**Calculated band gaps of crystals that contain calcium**

For 10 crystals that contain calcium, the band gaps given below were obtained from LDA calculations carried out in GPAW. The calculations were performed on structures relaxed beforehand with PBEsol. The mean atomic mass is not a result of the calculations but follows directly from the chemical formula.

| crystal | band gap (eV) | mean atomic mass (u) |
|---|---|---|
| CaBe2N2 (I4/mcm) | 2.39 | 17.2 |
| Ca2HN (P-3m1) | 1.57 | 23.8 |
| CaSe (P6_3/mmc) | 2.25 | 59.5 |
| CaLiSn2 (F-43m) | 0.00 | 71.1 |
| BaCaHf2O6 (Pm) | 3.36 | 63.0 |
| CaY2Se4 (spinel) | 1.97 | 76.3 |
| CaLiTl2 (F-43m) | 0.00 | 113.9 |
| CaHfPd10 (P6/mmm) | 0.00 | 106.9 |
| CaCd2 (Imma) | 0.00 | 88.3 |
| BaCaW2S6 (P4/mmm) | 0.00 | 73.7 |

Mean atomic mass and band gap are negatively correlated in this set: crystals whose mean atomic mass is higher mostly have a smaller band gap. BaCaHf2O6 and Ca2HN run counter to this tendency. With 63.0 u, BaCaHf2O6 has a higher mean atomic mass than Ca2HN with 23.8 u, but a larger band gap: 3.36 eV compared with 1.57 eV.